We start from a table of 9 crystals of space group Pmn2_1. The columns give the density of states near the Fermi level and formation energy, which were obtained from PBEsol calculations run in VASP 6.6.1. The mean atomic mass needs no calculation of the electronic structure. The formula is enough to give it.

```
crystal   DOS within 0.2 eV of the Fermi level (states/eV per atom)  mean atomic mass (u)  formation energy (eV/atom)
Si3C                                                           0.15                  24.1                      0.1331
Ge3C                                                           0.08                  57.5                      0.4181
GaNi2As                                                        0.36                  65.5                     −0.3830
Sn3C                                                           0.41                  92.0                      0.5788
InNiPdSb                                                       0.34                 100.4                     −0.3352
AuRuGe2                                                        0.33                 110.8                     −0.1131
AuRhGe2                                                        0.29                 111.3                     −0.2830
FeBiI                                                          0.73                 130.6                      0.0752
GaNiIrBi                                                       0.50                 132.4                     −0.0835
```

As a rule, mean atomic mass and density of states near the Fermi level move together in this table. A higher mean atomic mass tends to come with a higher density of states near the Fermi level, though not in every case. An exception appears with AuRhGe2 and GaNi2As. Although AuRhGe2 has the higher mean atomic mass (111.3 u against 65.5 u), its density of states near the Fermi level of 0.29 states/eV per atom is lower than the 0.36 states/eV per atom of GaNi2As. The density of states near the Fermi level ranges from 0.08 states/eV per atom for Ge3C up to 0.73 states/eV per atom for FeBiI.